Calculations with SevenNet-0, carried out in SevenNet, yielded the volume per atom, formation energy and density of the 11 crystals of space group P2_1 shown in the table. The column of mean atomic mass is taken from the formulae and does not depend on the calculations.

```
crystal    volume per atom (Å³)  formation energy (eV/atom)  mean atomic mass (u)  density (g/cm³)
HfGeO4                   25.623                       −2.53                 52.52            3.404
HfSiO4                   21.538                       −3.07                 45.10            3.477
GeSnO4                   19.434                       −1.49                 42.56            3.636
Mg2SiGeN4                11.436                       −0.92                 25.67            3.727
Mg2SiSnN4                12.494                       −0.77                 31.43            4.177
Co2As2PCl                14.992                       −0.32                 55.69            6.168
CrMoSi2                  13.463                       −0.48                 51.03            6.294
CoNiSi2                  11.151                       −0.56                 43.45            6.470
Mn2AlSb                  14.997                       −0.05                 64.65            7.159
CoNiSiGe                 11.801                       −0.38                 54.59            7.681
MnGaFeAs                 13.317                       −0.14                 63.86            7.963
```

The density ranges from 3.404 g/cm³ for HfGeO4 to 7.963 g/cm³ for MnGaFeAs. A general tendency is observed for the formation energy and the density to rise together. An exception is formed by Co2As2PCl and CoNiSi2: Co2As2PCl has the higher formation energy (−0.32 eV/atom against −0.56 eV/atom), yet its density is lower (6.168 g/cm³ against 6.470 g/cm³). A mean density of 3.506 g/cm³ is found for the 3 crystals that contain oxygen. The others average 6.205 g/cm³.